## Band gap and effective electron mass of crystals that contain oxygen

Consider the 6 crystals that contain oxygen in the table below, whose band gap and effective electron mass have been obtained from r2SCAN calculations run in the unnamed plane-wave code. Before these calculations, the structures were relaxed with PBEsol, a different method. Unlike the other columns, the mean atomic mass needs no calculation of this kind, since it follows from the formula.

```
crystal,structure,mean atomic mass (u),band gap (eV),electron mass (mₑ)
Ti3CO8,R3m,23.6,3.2,1.28
LuScSi2O7,C2,35.3,5.3,2.14
TeO3,R-3c,43.9,1.8,0.50
Ga3InCu4O8,P-3m1,44.1,0.9,0.56
Ba3ZrTi2O9,P4/mmm,49.5,2.2,0.70
LaLuY2O6,Pm,58.8,4.5,1.18
```

The band gap ranges from 0.9 eV for Ga3InCu4O8 up to 5.3 eV for LuScSi2O7. Broadly speaking, the crystals with a larger effective electron mass are also those with a larger band gap, though the link is a tendency rather than a rule. A case that runs against it is Ti3CO8, whose effective electron mass of 1.28 mₑ exceeds the 1.18 mₑ of LaLuY2O6, while its band gap of 3.2 eV is smaller than the value for LaLuY2O6, 4.5 eV.

We should add that calculations like these do not establish that all of the crystals can be made. Some of them exist only on paper.